## Results for crystals of two elements: density of states near the Fermi level and Fermi velocity

We calculate the density of states near the Fermi level and Fermi velocity of 10 crystals of two elements with LDA, using GPAW 26.7.0, and collect the results in the table below. We first relax all structures with PBE and then run the calculations on them. We compute the mean atomic mass from the formula rather than from the simulations.

| crystal | structure | mean atomic mass (u) | DOS within 0.2 eV of the Fermi level (states/eV per atom) | mean Fermi velocity (×10⁵ m/s) |
|---|---|---|---|---|
| Co3Rh | Cmmm | 69.93 | 1.4 | 2.670 |
| NaIn | Fd-3m | 68.91 | 0.3 | 7.286 |
| AlIn | Cmmm | 70.90 | 0.4 | 14.542 |
| TiPd | Pmma | 77.14 | 1.2 | 2.802 |
| CdTe | rock salt | 120.00 | 0.5 | 5.617 |
| AlCu | R-3m | 45.26 | 0.3 | 9.562 |
| VSe | NiAs type | 64.96 | 1.0 | 2.045 |
| FePt3 | Cu3Au type | 160.27 | 1.3 | 2.755 |
| Al3Cu | C2/m | 36.12 | 0.3 | 10.982 |
| AlW3 | Immm | 144.63 | 0.7 | 3.969 |

The mean density of states near the Fermi level is 0.4 states/eV per atom among the 4 crystals that contain aluminium and 0.9 states/eV per atom among the others. In most cases a higher density of states near the Fermi level comes with a lower Fermi velocity. A case that does not fit is the comparison of AlIn (density of states near the Fermi level 0.4 states/eV per atom, Fermi velocity 14.542 ×10⁵ m/s) with NaIn (density of states near the Fermi level 0.3 states/eV per atom, Fermi velocity 7.286 ×10⁵ m/s), where the higher density of states near the Fermi level is accompanied by a higher Fermi velocity.